# Computed elastic constant C12, formation energy and Debye temperature of crystals of space group Fm-3m

In this experiment 10 crystals of space group Fm-3m were calculated with PBEsol in SIESTA, and their elastic constant C12, formation energy and Debye temperature are set out below.

| crystal | C12 (GPa) | formation energy (eV/atom) | elastic Debye temperature (K) |
|---|---|---|---|
| LaMg3 | 27.2 | -0.127 | 317.41 |
| SrHf2PbO6 | 88.9 | -3.135 | 464.97 |
| K2PtCl6 | 13.5 | -1.431 | 189.47 |
| SrZr2PbO6 | 85.5 | -3.042 | 505.34 |
| Cs2TaNbO6 | 98.1 | -2.592 | 560.37 |
| Na6Se2ClO8F | 26.3 | -1.480 | 381.34 |
| Rb2PtCl6 | 11.6 | -1.420 | 159.87 |
| Ba2TaAlO6 | 123.2 | -3.257 | 543.10 |
| Cs2SnF6 | 15.3 | -2.866 | 162.49 |
| Rb2NaYCl6 | 8.8 | -2.322 | 211.81 |

The elastic constant C12 ranges from 8.8 GPa for Rb2NaYCl6 to 123.2 GPa for Ba2TaAlO6. Sorting the table by Debye temperature shows the elastic constant C12 increasing for the most part. Rb2NaYCl6 and Cs2SnF6 do not fit the pattern. With 211.81 K, Rb2NaYCl6 has a higher Debye temperature than Cs2SnF6 with 162.49 K, yet the elastic constant C12 of Rb2NaYCl6 (8.8 GPa) is lower than that of Cs2SnF6 (15.3 GPa). Whether all of these crystals can actually be made is not established by calculations of this kind, and some exist only as theoretical structures.